**Summary of calculated electron affinity, ionisation energy and band gap in films with (11-20) faces**

For 13 films with (11-20) faces, the table gives the electron affinity, ionisation energy and band gap. These are calculated values, obtained with PBEsol in VASP 6.6.1. The structures used here come from an earlier relaxation with LDA.

| crystal | crystal structure | film | electron affinity (eV) | ionisation energy (eV) | band gap (eV) |
|---|---|---|---|---|---|
| AlB3As2P2(11-20) | R3m | 8.5 Å | 4.8 | 5.118 | 0.317 |
| Al2GaP3(11-20) | P3m1 | 9.6 Å | 4.7 | 5.570 | 0.874 |
| GaInN2(11-20) | P3m1 | 6.6 Å | 4.5 | 5.449 | 0.934 |
| Al2SbAs(11-20) | R3m | 18.7 Å | 4.4 | 4.866 | 0.461 |
| Zn2AsBr(11-20) | R3m | 10.1 Å | 4.2 | 4.980 | 0.788 |
| AlInSbAs(11-20) | P3m1 | 4.3 Å | 3.8 | 5.323 | 1.551 |
| MgCdS2(11-20) | P3m1 | 8.1 Å | 3.7 | 6.325 | 2.580 |
| Hg2TeSe(11-20) | P3m1 | 4.4 Å | 3.7 | 5.214 | 1.536 |
| Zn3Cd2Se2S3(11-20) | R3m | 3.9 Å | 3.4 | 5.960 | 2.527 |
| Si2Ge3Sn(11-20) | P3m1 | 8.0 Å, H-capped | 3.4 | 4.487 | 1.091 |
| MgSiO3(11-20) | R-3 | 4.7 Å | 2.8 | 6.656 | 3.901 |
| Si3Ge(11-20) | P3m1 | 3.8 Å, H-capped | 2.7 | 5.576 | 2.869 |
| Ba2PCl(11-20) | R-3m | 11.4 Å | 2.3 | 2.999 | 0.730 |

The band gap is largest for MgSiO3(11-20), with 3.901 eV, and smallest for AlB3As2P2(11-20), with 0.317 eV. The band gap and the ionisation energy tend to move in the same direction here, so crystals with a larger band gap generally have a higher ionisation energy. One exception is Hg2TeSe(11-20), with a band gap of 1.536 eV and an ionisation energy of 5.214 eV, compared with Al2GaP3(11-20), with a band gap of 0.874 eV and an ionisation energy of 5.570 eV. Its band gap is larger, but its ionisation energy is lower.